Table of elastic constant C12 and elastic constant C44 for crystals of space group P3m1

The table lists the elastic constant C12 and elastic constant C44 of 13 crystals of space group P3m1, calculated with r2SCAN in the unnamed plane-wave code.

| crystal | C12 (GPa) | C44 (GPa) |
|---|---|---|
| InAlSb2 | 34 | 21.42 |
| Zn5CdTe6 | 35 | 18.04 |
| Al2GaBiAs2 | 37 | 31.32 |
| CdHgTeSe | 40 | 10.40 |
| Ga2InAs2P | 40 | 35.83 |
| AlGa5SbP5 | 49 | 39.98 |
| HfNbSi | 76 | 64.16 |
| Y3Sc2InN6 | 105 | 109.85 |
| Zr2HfC2N | 121 | 188.26 |
| AlCuPt | 125 | 58.36 |
| TiNb2GeC4 | 127 | 64.25 |
| ZrZnN2 | 137 | 55.60 |
| WMoC | 149 | 154.05 |

Crystals with a higher elastic constant C12 mostly have a higher elastic constant C44 as well. ZrZnN2 and Y3Sc2InN6 go the other way. ZrZnN2 has the higher elastic constant C12, 137 GPa against 105 GPa, and still its elastic constant C44 is lower, 55.60 GPa against 109.85 GPa.